Computed values of elastic constant C12, elastic constant C13 and formation energy: crystals that contain germanium

This table contains calculated elastic constant C12, elastic constant C13 and formation energy for 17 crystals that contain germanium. Method: MACE-MPA-0. Program: MACE.

```
crystal      structure  C12 (GPa)  C13 (GPa)  formation energy (eV/atom)
Fe3Co6Si2Ge      P-3m1        169        132                      −0.286
ZrHfTiGeO8         I-4        159        120                      −3.061
NiMoGe            I4mm        154        169                      −0.010
Pt4SiGe3            R3        138        142                      −0.372
MgCdGe2O6           R3        135         77                      −1.923
Ti3Ir3Si2Ge        P-6        132        169                      −0.876
MnFe2NiGe2        P3m1        107         61                      −0.152
NbSi4Ge2C3        P3m1        106         61                       0.032
ZnCr6GeC2       P4/mmm        102        102                       0.030
MgGeN2            P3m1         83         69                      −0.447
PtGe4           P4/nbm         60         72                      −0.090
LiMgGa2Ge2        P3m1         59         31                      −0.146
Al3Ge         P6_3/mmc         57         47                       0.107
Si13Ge             R3m         53         41                       0.003
SrGe2PbO6       P4/mmm         52        119                      −1.895
Ta3MoSi4Ge4       I4mm         48         78                      −0.274
BaSrZn2Ge2       P-6m2         30         22                      −0.506
```

Crystals with a higher elastic constant C13 tend to have a higher elastic constant C12. Against the trend, SrGe2PbO6, although its elastic constant C13 (119 GPa) is higher than that of MnFe2NiGe2 (61 GPa), has an elastic constant C12 of 52 GPa, which is lower than the 107 GPa of MnFe2NiGe2.